For 12 films that contain barium, the table gives the ionisation energy, minimum direct gap and electron affinity as calculated with HSE06@PBE. The calculations were run in GPAW. The crystal structures used here were relaxed beforehand with PBEsol.

```
crystal         crystal structure                     film  ionisation energy (eV)  minimum direct gap (eV)  electron affinity (eV)
BaSeO3(010)                P2_1/m                    5.6 Å                   7.274                      5.8                     1.5
Ba2LiReO6(110)              Fm-3m                   11.4 Å                   6.709                      3.4                     3.4
BaCSNCl(010)               P2_1/m                    9.1 Å                   6.388                      5.3                     1.2
BaSrI2F2(010)              P2_1/m                    6.8 Å                   6.274                      5.0                     1.3
BaSrSnO4(001)                   –  13 Å, Sr at the surface                   5.810                      4.2                     1.7
BaSeS3(100)                P2_1/m                   16.3 Å                   5.258                      2.1                     3.3
Ba3Ca2S5(110)                   –  11 Å, Ca at the surface                   5.212                      2.6                     2.7
Ba2ZrO4(001)               I4/mmm                   20.2 Å                   5.008                      4.3                     0.8
BaCaS2(11-20)                R-3m                    8.5 Å                   4.812                      3.3                     1.6
BaSiN2(001)                  Cmce                    7.6 Å                   3.924                      3.0                     1.1
BaSrPI(11-20)                 R3m                    4.6 Å                   3.683                      2.0                     1.7
BaNaP(10-10)                P-62m                   20.4 Å                   2.764                      1.2                     1.6
```

- The two ends of the minimum direct gap column are BaSeO3(010), whose value of 5.8 eV is the largest, and BaNaP(10-10), whose value of 1.2 eV is the smallest.
- The minimum direct gap mostly follows the ionisation energy, so that a higher ionisation energy tends to come with a larger minimum direct gap.
- BaCaS2(11-20) and BaSeS3(100) are one counterexample. The ionisation energy of BaSeS3(100) (5.258 eV) is higher than that of BaCaS2(11-20) (4.812 eV), but the minimum direct gap of BaSeS3(100) (2.1 eV) is smaller than that of BaCaS2(11-20) (3.3 eV).
- Taken together, the 4 crystals in the table that contain oxygen have a mean minimum direct gap of 4.4 eV. For the other crystals, the mean is 3.1 eV.